### The surface energy and work function of films that contain tin

The table below lists the surface energy and work function of 10 films that contain tin, all calculated at the PBEsol level with GPAW 26.7.0.

| crystal | crystal structure | film | surface energy (J/m²) | work function (eV) |
|---|---|---|---|---|
| InAgSn(11-20) | P3m1 | 6.7 Å | 0.5 | 4.08 |
| SnPb(100) | Pmma | 7.1 Å | 0.5 | 4.13 |
| GeSnSb2(110) | I-42d | 11.5 Å | 0.4 | 4.17 |
| Cu2AgSn2(100) | C2/m | 3.9 Å | 0.8 | 4.23 |
| Ti3Sn(001) | Cmcm | 7.0 Å | 1.8 | 4.30 |
| SnC(001) | rock salt | 4.7 Å | 0.9 | 4.36 |
| TiNiSn(110) | half-Heusler | 10.4 Å | 2.1 | 4.36 |
| CoAg2Sn(100) | P4/nmm | 6.1 Å | 1.3 | 4.44 |
| SiSnC(11-20) | P3m1 | 5.5 Å | 1.4 | 4.77 |
| Si3SnC4(11-20) | P3m1 | 4.8 Å | 2.4 | 5.03 |

At 5.03 eV, the work function of Si3SnC4(11-20) is the largest in the table, whereas that of InAgSn(11-20), at 4.08 eV, is the smallest. In most cases, the crystal with the larger work function of a given pair is also the one with the higher surface energy.

Compare CoAg2Sn(100) with Ti3Sn(001). With 4.44 eV against 4.30 eV, CoAg2Sn(100) has a larger work function, yet its surface energy of 1.3 J/m² is lower than the 1.8 J/m² of Ti3Sn(001). For the other crystals the mean work function is 4.24 eV, while for the 3 that contain carbon it is 4.72 eV.